# Surface energy and ionisation energy for a set of films that contain calcium

This table gives the surface energy and ionisation energy for 8 films that contain calcium. The values come from calculations with LDA, done in SIESTA.

| crystal | crystal structure | film | surface energy (J/m²) | ionisation energy (eV) |
|---|---|---|---|---|
| Ca4SbPO(100) | I4mm | 9.1 Å | 0.989 | 2.4 |
| CaH2(110) | fluorite | 5.7 Å | 0.781 | 3.0 |
| CaZn2Sb2(11-20) | P-3m1 | 6.6 Å | 0.736 | 4.0 |
| CaTe(110) | rock salt | 15.6 Å | 0.836 | 4.2 |
| CaBe2As2(11-20) | P-3m1 | 7.6 Å | 1.037 | 4.2 |
| CaMgS2(10-10) | R-3m | 6.7 Å | 1.255 | 5.0 |
| CaMnO3(100) | Pnma | 5.3 Å | 1.433 | 5.0 |
| Ca2SnO4(100) | Pbam | 8.6 Å | 1.901 | 5.8 |

At the top of the range in ionisation energy stands Ca2SnO4(100), with 5.8 eV. At the bottom stands Ca4SbPO(100), with 2.4 eV. As a tendency, the ionisation energy is higher in crystals whose surface energy is higher. This does not hold for every pair. Ca4SbPO(100) and CaZn2Sb2(11-20) go against this tendency. The surface energy of Ca4SbPO(100) is higher, 0.989 J/m² against 0.736 J/m². Yet its ionisation energy is lower, 2.4 eV against 4.0 eV.